This table lists the longitudinal speed of sound and volume per atom of 17 crystals of four elements. All values were calculated with MACE-MPA-0 in MACE 0.3.16.

```
crystal       structure  longitudinal speed of sound (km/s)  volume per atom (Å³)
K4ZnAsP             R3m                                3.39                 35.73
Al8Bi3Sb3P2        P3m1                                4.25                 28.61
ZrZnCu2Se4        I-42m                                3.63                 23.91
AlGa4As4P          Imm2                                5.15                 22.99
Si7Ge7SnC           R3m                                5.10                 21.02
InNiAuSn           P3m1                                3.52                 20.36
Sr2CrMoO8         I-4m2                                4.63                 16.94
Ta4Co2WMo        P4/mmm                                4.94                 15.62
SrCaZr2O6          Pmm2                                6.31                 14.90
Ti3V3Si2Ge        P-62m                                6.83                 14.63
La4Zr2HfO12         R-3                                5.76                 13.98
Ba2TiRuO6         Fm-3m                                6.57                 13.24
Mn2Ni4AuPd         Pmmm                                5.04                 13.10
YAlGaN3              Cm                                6.98                 13.03
Co5Ru2Si2Ge2       P3m1                                5.57                 12.83
LiTa2AgO6            R3                                4.99                 11.91
MnAlCoSi          F-43m                                7.05                 11.18
```

As a rule, the volume per atom is smaller where the longitudinal speed of sound is higher. This is a tendency, not a strict law. Compare SrCaZr2O6 with LiTa2AgO6. Although SrCaZr2O6 has the higher longitudinal speed of sound (6.31 km/s, against 4.99 km/s), its volume per atom of 14.90 Å³ is larger than the 11.91 Å³ of LiTa2AgO6. AlGa4As4P and Ta4Co2WMo also go against the tendency. The longitudinal speed of sound of AlGa4As4P is 5.15 km/s and that of Ta4Co2WMo is 4.94 km/s, while their volumes per atom are 22.99 Å³ and 15.62 Å³, so the volume per atom of AlGa4As4P is larger. The mean volume per atom is 29.11 Å³ among the 3 crystals that contain phosphorus and 15.47 Å³ among the others. Calculations of this kind do not tell us whether all of these crystals can actually be made. Some of them exist only on paper.